Crystals that contain hydrogen, calculated effective hole mass, minimum direct gap and effective electron mass

The effective hole mass, minimum direct gap and effective electron mass of 6 crystals that contain hydrogen in this table come from HISS calculations in the unnamed code. Before these calculations, each structure was relaxed with HSE06+D3.

| crystal | structure | hole mass (mₑ) | minimum direct gap (eV) | electron mass (mₑ) |
|---|---|---|---|---|
| TeH27C17 | P-1 | 1.655 | 3.214 | 3.873 |
| H4SeC7 | Pbca | 1.609 | 3.625 | 2.466 |
| H4SeCN2 | Pmc2_1 | 1.099 | 4.465 | 1.602 |
| H3C4S2NO | P-1 | 0.876 | 2.348 | 1.099 |
| H4CSN2 | P2_1/c | 2.800 | 6.148 | 1.076 |
| H4CN2O | P-42_1m | 4.562 | 7.485 | 0.800 |

The largest minimum direct gap belongs to H4CN2O (7.485 eV), the smallest to H3C4S2NO (2.348 eV). The minimum direct gap and the effective hole mass tend to rise together: a larger minimum direct gap mostly comes with a larger effective hole mass. Compare H4SeCN2 and TeH27C17: the minimum direct gap is larger for H4SeCN2 (4.465 eV, against 3.214 eV), but the effective hole mass is smaller (1.099 mₑ, against 1.655 mₑ).